The elastic constant C12 and maximum zone-centre phonon frequency without LO shift of 8 crystals that contain copper were calculated with MACE-MPA-0+D3(BJ), using MACE 0.3.16, and are collected in the table. The column for mean atomic mass is derived from the formula and does not depend on the calculations.

| crystal | structure | C12 (GPa) | mean atomic mass (u) | max. phonon at Γ, no LO shift (cm⁻¹) |
|---|---|---|---|---|
| KTiCuN2 | P-4m2 | 80.51 | 36 | 504 |
| CuSiPS | R3m | 72.74 | 39 | 469 |
| CuSiAsS | R3m | 68.11 | 50 | 468 |
| CuSiSbS | R3m | 49.05 | 61 | 448 |
| CuSiBiS | R3m | 50.65 | 83 | 432 |
| CuSbPBr | P3m1 | 33.03 | 74 | 232 |
| CuBiAsCl | R3m | 22.40 | 96 | 208 |
| CdCu2GeTe4 | I-4 | 41.76 | 103 | 193 |

Crystals with a higher mean atomic mass tend to have a lower maximum zone-centre phonon frequency without LO shift. CuSiBiS and CuSbPBr depart from this tendency. CuSiBiS has the higher mean atomic mass (83 u against 74 u), yet its maximum zone-centre phonon frequency without LO shift (432 cm⁻¹) is higher than that of CuSbPBr (232 cm⁻¹). The lowest maximum zone-centre phonon frequency without LO shift in the table is that of CdCu2GeTe4 (193 cm⁻¹), and the highest maximum zone-centre phonon frequency without LO shift is that of KTiCuN2 (504 cm⁻¹).